Below are density and volume per atom for 17 crystals that contain antimony. The values come from HSE06 calculations run in VASP 6.6.1.

```
crystal	structure	density (g/cm³)	volume per atom (Å³)
NbRuSb	half-Heusler	9.149	19.10
RhSbS	P2_13	7.815	18.18
Ca2Pb2BiSbS	I4mm	6.290	32.34
B2SbAs	Cm	5.785	15.66
In2CuSbSe2	I-4m2	5.652	28.05
InSb	zinc blende	5.609	35.02
ZnGeSb2	I-42d	5.532	28.63
In4GeSb2Te	I-42m	5.514	33.99
GaSb	zinc blende	5.507	28.87
CdSiSbAs	I2_12_12_1	5.190	26.97
Be2SiSnSbAs3	P1	4.884	21.73
Al2InSb3	I-4m2	4.748	31.13
MgGeSb2	I-42d	4.515	31.30
Al3Ga3Sb2As3P	Cm	4.495	24.30
B4SbP3	I-42m	4.157	12.88
SbNO	Cc	4.021	20.89
Al4GaSb3P2	Imm2	3.950	25.43
```

Here the density varies without a clear connection to the volume per atom. For reference: density equals mean atomic mass over volume per atom, times 1.6605 to convert u/Å³ to g/cm³. 35.02 Å³ for InSb is the largest volume per atom listed. The smallest is 12.88 Å³, for B4SbP3. Split the table into the 4 crystals that contain indium and the rest. The mean volume per atom is 32.05 Å³ in the first group and 23.56 Å³ in the second.